This table gives calculated formation energy, Fermi velocity and density of states near the Fermi level of 13 crystals of space group P-3m1 that contain nitrogen. The calculations were done with PBE in VASP 6.6.1. Mean atomic mass follows from the formula alone and is not a result of the calculations.

```
crystal  formation energy (eV/atom)  mean atomic mass (u)  mean Fermi velocity (×10⁵ m/s)  DOS within 0.2 eV of the Fermi level (states/eV per atom)
ZrRuN2                      -0.3704                    55                           2.167                                                        0.7
TaCrN2                      -0.6447                    65                           2.814                                                        0.6
ZrAlN2                      -1.1457                    37                           6.914                                                        0.2
HfTaN2                      -1.1098                    97                           4.689                                                        0.4
AlWN2                       -0.5986                    60                           7.199                                                        0.2
TiWN2                       -0.9059                    65                           4.122                                                        0.2
VWN2                        -0.6670                    66                           4.808                                                        0.5
ZrTiN2                      -1.4172                    42                           3.628                                                        0.4
ZrCrN2                      -0.8398                    43                           3.790                                                        0.3
TaVN2                       -0.9636                    65                           2.810                                                        0.4
TaAlN2                      -0.9484                    59                           5.157                                                        0.2
RuMoN2                       0.1176                    56                           3.670                                                        0.9
HfCrN2                      -0.8728                    65                           4.235                                                        0.3
```

The highest Fermi velocity belongs to AlWN2 with 7.199 ×10⁵ m/s, the lowest Fermi velocity to ZrRuN2 with 2.167 ×10⁵ m/s. Crystals with higher densities of states near the Fermi level mostly have lower Fermi velocities. VWN2 and ZrCrN2 go against this. VWN2 has the higher density of states near the Fermi level (0.5 states/eV per atom against 0.3 states/eV per atom), yet its Fermi velocity, 4.808 ×10⁵ m/s, is higher than that of ZrCrN2, 3.790 ×10⁵ m/s. A further case is RuMoN2 against TaVN2. Although RuMoN2 has the higher density of states near the Fermi level (0.9 states/eV per atom versus 0.4 states/eV per atom), its Fermi velocity is higher, at 3.670 ×10⁵ m/s compared with 2.810 ×10⁵ m/s for TaVN2.